Results for crystals that contain germanium: minimum optical phonon frequency and formation energy

Below are the minimum optical phonon frequency and formation energy of 12 crystals that contain germanium. All values were calculated with HSE06 using the unnamed plane-wave code.

| crystal | min. optical phonon at Γ (cm⁻¹) | formation energy (eV/atom) |
|---|---|---|
| NbRuGe (P-6m2) | 123.8 | −0.5273 |
| ZrTi3Ge2 (I4mm) | 117.9 | −0.6915 |
| Ti3TaGe2 (I4mm) | 109.1 | −0.5737 |
| SrNiGe3 (I4mm) | 108.7 | −0.4520 |
| HfTi3Ge2 (I4mm) | 106.4 | −0.6566 |
| Pd4SiGe (P4/mmm) | 93.5 | −0.6762 |
| BaAl2AuGe (I4mm) | 84.4 | −0.5844 |
| ZnGeAs2 (I-42d) | 74.1 | −0.2401 |
| CdGeP2 (I-42d) | 66.9 | −0.1654 |
| AlNi4Ge3 (Im-3m) | 60.9 | −0.2533 |
| Sr6SiGeO2 (P4/mmm) | 55.5 | −1.3974 |
| CsGeBr3 (Pnma) | −84.7 | −1.1951 |

The highest formation energy in the table belongs to CdGeP2 (−0.1654 eV/atom), the lowest to Sr6SiGeO2 (−1.3974 eV/atom). No clear relation between minimum optical phonon frequency and formation energy can be seen in this table. For the phonon frequencies tabulated here, a negative sign marks an imaginary mode, and an imaginary mode shows that the structure is not stable in its present form.